The unnamed code was used to calculate the density, density of states near the Fermi level and mean nearest-neighbour distance of 9 crystals that contain tungsten with r2SCAN, and the results were entered in the table. Unlike the other columns, the mean atomic mass was derived from the formula rather than calculated.

```
crystal  structure  mean atomic mass (u)  density (g/cm³)  DOS within 0.2 eV of the Fermi level (states/eV per atom)  mean nearest-neighbour distance (Å)
Al5RuW2     P4/mmm                 75.46              8.5                                                        0.5                                 2.69
Nb5WSi4     P4/mmm                 76.07              8.0                                                        0.6                                 2.74
Ni4W          I4/m                 83.72             12.2                                                        0.9                                 2.51
TiRuWC       P-6m2                 86.20             11.3                                                        0.5                                 2.26
Ti2W          Cmcm                 93.19              9.4                                                        1.2                                 2.61
NbWC           R3m                 96.25             12.1                                                        0.6                                 2.14
Nb2W         P-3m1                123.22             11.9                                                        0.9                                 2.81
WMo           Pmm2                139.90             14.7                                                        0.5                                 2.73
W2Mo     CdI2 type                154.54             16.2                                                        0.4                                 2.74
```

The table showed a tendency for crystals of higher mean atomic mass to have a higher density. Compared with Ni4W, Ti2W had a higher mean atomic mass, 93.19 u against 83.72 u, but a lower density, 9.4 g/cm³ against 12.2 g/cm³, contrary to the tendency. The lower density of Ti2W compared with Ni4W came from the larger volume per atom of Ti2W, 16.47 Å³ against 11.35 Å³. This outweighed its heavier atoms. Of the crystals listed, W2Mo had the highest density, 16.2 g/cm³, and Nb5WSi4 had the lowest density, 8.0 g/cm³.